# Table of band gap and lattice parameter a for crystals of space group P2 that contain tin

PBE calculations in the unnamed code supplied the band gap and lattice parameter a of the 12 crystals of space group P2 that contain tin in the following table. Unlike the other quantities, the mean atomic mass requires no calculation beyond the formula.

```
crystal        mean atomic mass (u)  band gap (eV)  a (Å)
GeSnBi2Sb2Se8                106.04            0.0   7.08
GeSnBi2Sb2S8                  79.24            0.0   6.84
SiGeSnAs4                     74.16            0.0   5.44
Si4GeSn3                      67.64            0.0   5.92
WSn3O8                        55.66            0.6   5.03
Hf2TiSnO8                     54.30            3.1   5.58
ZrSn3O8                       47.95            2.1   4.87
HfTi2SnO8                     43.41            3.1   5.50
GeSnO4                        42.56            2.2   6.09
SiGe2Sn3O12                   40.08            2.4   6.02
Si2GeSn3O12                   37.61            2.0   5.89
SnSiO4                        35.13            2.6   5.92
```

Sorting the table by mean atomic mass shows the band gap decreasing for the most part. The tendency fails for Hf2TiSnO8 relative to Si2GeSn3O12: the mean atomic mass is higher for Hf2TiSnO8 (54.30 u, as against 37.61 u), whereas the band gap is larger (3.1 eV, as against 2.0 eV). Averaged over the 8 crystals that contain oxygen, the band gap is 2.3 eV, against 0.0 eV for the others.